Project table of crystals of space group P-3m1 with Grüneisen parameter and Poisson's ratio

This table holds the Grüneisen parameter and Poisson's ratio for 17 crystals of space group P-3m1. None of it is measured: the numbers were computed with PBEsol, using Quantum ESPRESSO.

| crystal | Grüneisen parameter at 300 K | Poisson's ratio |
|---|---|---|
| Y3Mg2Tl | 1.4 | 0.27 |
| SrZn2N2 | 1.6 | 0.22 |
| Al3NiRu2 | 1.7 | 0.26 |
| Sc3Au2Pt | 2.5 | 0.35 |
| Cs2PdC2 | 1.2 | 0.32 |
| SiGe | 0.5 | 0.23 |
| Ca3Tl2Cd | 1.5 | 0.26 |
| Sc2GaN3 | 2.0 | 0.27 |
| YSc2N3 | 1.8 | 0.20 |
| CaAl2Si2 | 1.2 | 0.24 |
| Y3MgTl2 | 1.6 | 0.29 |
| SrMg2Sb2 | 1.3 | 0.23 |
| CsRb2I3 | 2.2 | 0.26 |
| Cs2RbI3 | 2.2 | 0.25 |
| Cs2RbCl3 | 2.3 | 0.27 |
| CaCd2Sb2 | 1.4 | 0.31 |
| BaCd2P2 | 1.4 | 0.25 |

Knowing the Grüneisen parameter of a crystal here does not tell you much about its Poisson's ratio.